We ran PBEsol calculations in SIESTA on 6 crystals of space group Pm that contain ruthenium, and the table shows the resulting density, lattice parameter b and lattice parameter a. Unlike the other columns, the mean atomic mass comes straight from the formula rather than from the calculations.

```
crystal,density (g/cm³),mean atomic mass (u),b (Å),a (Å)
NiPd2RuSi4,7.42,61,3.1128,5.5855
CoNi2RuB4,8.05,40,3.0538,3.9919
Al2RhRu,8.09,64,4.2144,5.1613
Ni2PtRuSi4,8.33,66,3.1519,5.4307
Ni2PtRuSi2Ge2,9.24,77,3.2480,5.5084
Pt2Ru2Si3Ge,10.78,94,3.1908,5.6220
```

There is a general tendency for the lattice parameter a to be larger in crystals whose mean atomic mass is higher, with some exceptions. Ni2PtRuSi4 and NiPd2RuSi4 break the pattern: Ni2PtRuSi4 has the higher mean atomic mass of the two (66 u versus 61 u), and still its lattice parameter a (5.4307 Å) is smaller than that of NiPd2RuSi4 (5.5855 Å). Taken as a group, the 3 crystals that contain platinum have a mean lattice parameter a of 5.5204 Å, the others one of 4.9129 Å.